Lattice parameter a and formation energy for a set of crystals with the wurtzite structure

Table contents: lattice parameter a and formation energy of 6 crystals with the wurtzite structure, from PET-MAD-S 1.6 calculations performed with UPET 0.3.1.

| crystal | a (Å) | formation energy (eV/atom) |
|---|---|---|
| InSb | 4.6057 | -0.229 |
| AlSb | 4.3625 | -0.256 |
| GaSb | 4.3246 | -0.225 |
| BAs | 3.3735 | -0.083 |
| WC | 3.1205 | 0.424 |
| WAs | 3.0151 | 0.494 |

The lattice parameter a of InSb, 4.6057 Å, is the maximum of the set. The minimum, 3.0151 Å, belongs to WAs. In most cases the lattice parameter a is smaller where the formation energy is higher. InSb deviates from this trend: its formation energy (-0.229 eV/atom) exceeds that of AlSb (-0.256 eV/atom), yet its lattice parameter a (4.6057 Å) is larger than that of AlSb (4.3625 Å). The homologous series AlSb 4.3625 Å, GaSb 4.3246 Å, InSb 4.6057 Å shows no uniform trend in lattice parameter a. Mean lattice parameter a: 4.4309 Å for the 3 crystals that contain antimony, 3.1697 Å for the rest.